Crystals that contain oxygen: band gap and Young's modulus

This screening covers 11 crystals that contain oxygen. For each crystal, the band gap and Young's modulus were computed at the PBEsol level using VASP.

\begin{tabular}{lrr}
\hline
crystal & band gap (eV) & Young's modulus (GPa) \\
\hline
Li2TaAsO6 (R-3) & 2.770 & 283 \\
RbTlO2 (R-3m) & 0.921 & 80 \\
Rb2NiO2 (I4/mmm) & 0.888 & 34 \\
Ti2O3 (P-3m1) & 0.000 & 93 \\
AgPO3 (Fd-3m) & 0.607 & 238 \\
Ca2TaBiO6 (C2/m) & 2.248 & 150 \\
YGaCu2O4 (P-3m1) & 0.608 & 97 \\
Sr3PbO (Pm-3m) & 0.000 & 89 \\
Sr6ZrO8 (Fm-3m) & 3.777 & 145 \\
TiZnO3 (R-3) & 3.032 & 162 \\
GaPO4 (I-4) & 4.799 & 44 \\
\hline
\end{tabular}

Young's modulus and band gap show no clear relation in this table.